Listed here are density of states near the Fermi level and Fermi velocity for 7 crystals that contain yttrium. They were obtained from calculations with FLEUR at the PBEsol level. The calculations were performed on structures previously relaxed with PBE.

| crystal | DOS within 0.2 eV of the Fermi level (states/eV per atom) | mean Fermi velocity (×10⁵ m/s) |
|---|---|---|
| YAg3 (Fm-3m) | 0.6 | 6.098 |
| YB2 (P6/mmm) | 0.3 | 6.012 |
| Y2ZnPt (P4/mmm) | 0.6 | 4.559 |
| YTe (NiAs type) | 0.7 | 3.959 |
| YMg (CsCl type) | 1.3 | 3.040 |
| YZn (CsCl type) | 1.1 | 3.028 |
| CaY (CsCl type) | 1.7 | 2.323 |

A higher Fermi velocity mostly goes with a lower density of states near the Fermi level in this set. YAg3 and YB2 do not follow this tendency. YAg3 has the higher Fermi velocity (6.098 ×10⁵ m/s against 6.012 ×10⁵ m/s), but its density of states near the Fermi level (0.6 states/eV per atom) is higher than that of YB2 (0.3 states/eV per atom). CaY has the highest density of states near the Fermi level in this set (1.7 states/eV per atom). The lowest value is that of YB2 (0.3 states/eV per atom).